Computed densities across crystals of space group I4/mcm

For 11 crystals of space group I4/mcm, the table gives densities. The values come from PBE calculations that I run in CP2K 2026.2. I include the mean atomic mass for comparison, but it comes straight from the formula, not from the calculations.

```
crystal,mean atomic mass (u),density (g/cm³)
KBa4Sb3O,108,4.7
RbInTe2,114,4.9
CaOsS3,65,5.6
MgHfO3,50,6.7
CaOsSe3,93,6.8
CaOsO3,56,7.8
CaIrO3,56,7.8
In2Cu,98,7.9
Ni2B,43,8.1
Hf2Ge,143,12.2
Ta5Ge3,140,13.9
```

The density is highest for Ta5Ge3, at 13.9 g/cm³, and lowest for KBa4Sb3O, at 4.7 g/cm³. Between the density and the mean atomic mass, this table shows no clear relation.